## Computed values of refractive index, volume per atom and minimum direct gap for crystals that contain titanium

The following table contains refractive index, volume per atom and minimum direct gap for 21 crystals that contain titanium. The values were calculated with VASP at the PBEsol level.

| crystal | long-wavelength refractive index | volume per atom (Å³) | minimum direct gap (eV) |
|---|---|---|---|
| TiSiO4 (I4_1md) | 2.430 | 9.1 | 1.530 |
| Li2TiSiO5 (P4/nmm) | 1.896 | 10.1 | 3.666 |
| MgTiO3 (R-3) | 2.178 | 10.2 | 3.630 |
| HfTiO4 (P-4m2) | 2.595 | 10.2 | 2.412 |
| Mg2TiSnO6 (R3) | 2.096 | 10.8 | 3.183 |
| Ti3SnO8 (Immm) | 2.611 | 10.8 | 1.708 |
| HfTi3O8 (Amm2) | 2.449 | 10.9 | 3.002 |
| HfTiO4 (Pnc2) | 2.410 | 11.1 | 3.159 |
| Hf2TiGeO8 (P2/m) | 2.329 | 11.1 | 2.195 |
| TiSnO4 (Cmmm) | 2.409 | 11.3 | 1.683 |
| HfTiSiSnO8 (I-4m2) | 2.305 | 11.3 | 2.810 |
| KLaTi2O6 (Fm-3m) | 2.599 | 11.7 | 1.748 |
| Zr2HfTiO8 (P-1) | 2.379 | 12.0 | 2.491 |
| BaSrTi2O6 (R3m) | 2.476 | 12.3 | 2.066 |
| Ca2ZrTiO6 (Fm-3m) | 2.316 | 12.5 | 2.448 |
| HfTiO4 (P2/c) | 2.293 | 12.6 | 2.894 |
| HfTiPb2O6 (I4/m) | 2.727 | 12.8 | 2.297 |
| ZrTiGe2O6 (P4mm) | 2.486 | 13.0 | 2.611 |
| ThZrTiO6 (Cm) | 2.237 | 13.6 | 3.366 |
| Ba2ZrTiO6 (Pmm2) | 2.322 | 13.8 | 2.682 |
| TiGe2O6 (C222) | 1.720 | 17.7 | 4.166 |

The minimum direct gap is mostly smaller where the refractive index is higher. This tendency is not followed by HfTiO4 (P-4m2) and TiSnO4. Although HfTiO4 (P-4m2) has the higher refractive index (2.595 against 2.409), its minimum direct gap is larger (2.412 eV against 1.683 eV). The refractive index ranges from 1.720 for TiGe2O6 to 2.727 for HfTiPb2O6.

It cannot be concluded from calculations of this kind that all of these crystals can be made. Some exist only on paper.